## Calculated distance to the site's neighbours and change in volume per atom for point defects in crystals that contain indium

I calculated the distance to the site's neighbours and change in volume per atom of 17 point defects in crystals that contain indium with MACE-MPA-0 in MACE 0.3.16, and the table below lists the results.

| crystal | crystal structure | defect | mean distance to neighbours (Å) | change in volume (%) |
|---|---|---|---|---|
| YSc2InN4 | I-4m2 | 25% Ti | 2.2181 | -2.21 |
| InSb | wurtzite | Si-doped, cell of 36 atoms | 2.6378 | -1.26 |
| Al5In2P7 | R3m | Si-doped, cell of 42 atoms | 2.3265 | -0.46 |
| LaIn5Rh | P4/mmm | Cd-doped, cell of 28 atoms | 3.3286 | -0.32 |
| BaIn9Ir2 | P6/mmm | Cd-doped, cell of 24 atoms | 3.1945 | -0.22 |
| InFeNi6 | P4/mmm | 4.17% Co | 2.6352 | 0.01 |
| YAl3In2N6 | P3m1 | O-doped, cell of 48 atoms | 2.2936 | 0.14 |
| ScInCu2 | Heusler | Mn-doped, cell of 32 atoms | 2.8273 | 0.51 |
| InAlSb2 | Cm | Pb-doped, cell of 36 atoms | 3.4412 | 0.52 |
| GaIn3Sb3P | Pmm2 | Ge-doped, cell of 32 atoms | 2.7447 | 0.52 |
| AlIn2N3 | P3m1 | Ga-doped, cell of 36 atoms | 2.0668 | 0.55 |
| ScInCdO4 | R3m | F-doped, cell of 28 atoms | 2.0890 | 0.80 |
| AlGa2In3P6 | P3m1 | Cd-doped, cell of 36 atoms | 2.5977 | 1.25 |
| Al2InN3 | Cmc2_1 | Zn-doped, cell of 24 atoms | 2.0521 | 1.39 |
| In2PN | P-4m2 | Pb-doped, cell of 32 atoms | 2.5391 | 1.43 |
| Sc3In2N5 | C2/m | Pb-doped, cell of 30 atoms | 2.4122 | 2.26 |
| Sc5InN6 | P-3m1 | 16.7% Si | 2.8413 | 10.34 |

Knowing the change in volume per atom of a crystal in this table tells me little about its distance to the site's neighbours. The distance to the site's neighbours ranges from 2.0521 Å for Zn-doped Al2InN3 to 3.4412 Å for Pb-doped InAlSb2. I note that Mn-doped ScInCu2 and Pb-doped InAlSb2 share nearly the same change in volume per atom (0.51 %, 0.52 %) but differ clearly in distance to the site's neighbours (2.8273 Å, 3.4412 Å).